# Table of change in volume per atom, substitution energy and density of states near the Fermi level for gallium-doped crystals

Using VASP with PBEsol, we computed the change in volume per atom, substitution energy and density of states near the Fermi level of 14 gallium-doped crystals. The results are listed in the table.

| crystal | crystal structure | defect | change in volume (%) | substitution energy (eV) | DOS within 0.4 eV of the Fermi level (states/eV per atom) |
|---|---|---|---|---|---|
| PtIr7 | Cmmm | Ga-doped, cell of 32 atoms | −0.206 | −0.682 | 0.99 |
| La4Pb3 | I-43d | Ga-doped, cell of 28 atoms | −1.204 | 0.730 | 0.78 |
| TiNbAl2Ru4 | P4/mmm | Ga-doped, cell of 32 atoms | 0.048 | 0.502 | 0.62 |
| AuPd | R-3m | Ga-doped, cell of 32 atoms | −0.606 | −1.404 | 0.60 |
| Ti2Al9W | P4/mmm | Ga-doped, cell of 24 atoms | −0.174 | −0.030 | 0.59 |
| InAuSb2 | P3m1 | Ga-doped, cell of 36 atoms | 0.291 | −0.570 | 0.54 |
| AlMo3 | Pm-3n | Ga-doped, cell of 32 atoms | −0.060 | 0.180 | 0.43 |
| CrO2 | P4_2/mnm | Ga-doped, cell of 24 atoms | 0.636 | 1.263 | 0.37 |
| TiNbAl6 | C2/m | Ga-doped, cell of 24 atoms | −0.256 | −0.015 | 0.32 |
| ZnAl4Pd | R-3m | Ga-doped, cell of 24 atoms | 0.795 | −0.057 | 0.31 |
| TiAl6W | C2/m | Ga-doped, cell of 24 atoms | −0.063 | 0.014 | 0.30 |
| Si3Ge3C2 | P3m1 | Ga-doped, cell of 32 atoms | 1.522 | −0.798 | 0.21 |
| SiSn | P3m1 | Ga-doped, cell of 24 atoms | 0.419 | −0.132 | 0.16 |
| Si4GeC3 | Amm2 | Ga-doped, cell of 32 atoms | 1.233 | −0.466 | 0.08 |

Crystals with a larger change in volume per atom tended to have a lower density of states near the Fermi level. Ga-doped TiNbAl2Ru4 and Ga-doped TiNbAl6 went against this. With 0.048 %, Ga-doped TiNbAl2Ru4 had a larger change in volume per atom than Ga-doped TiNbAl6, which had −0.256 %. Even so, the density of states near the Fermi level of Ga-doped TiNbAl2Ru4, 0.62 states/eV per atom, was higher than that of Ga-doped TiNbAl6, 0.32 states/eV per atom. A second departure from the tendency appeared for Ga-doped InAuSb2 against Ga-doped TiAl6W. The larger change in volume per atom belonged to Ga-doped InAuSb2 (0.291 %, compared with −0.063 % for Ga-doped TiAl6W), but the density of states near the Fermi level we calculated for Ga-doped InAuSb2 (0.54 states/eV per atom) is higher than that for Ga-doped TiAl6W (0.30 states/eV per atom).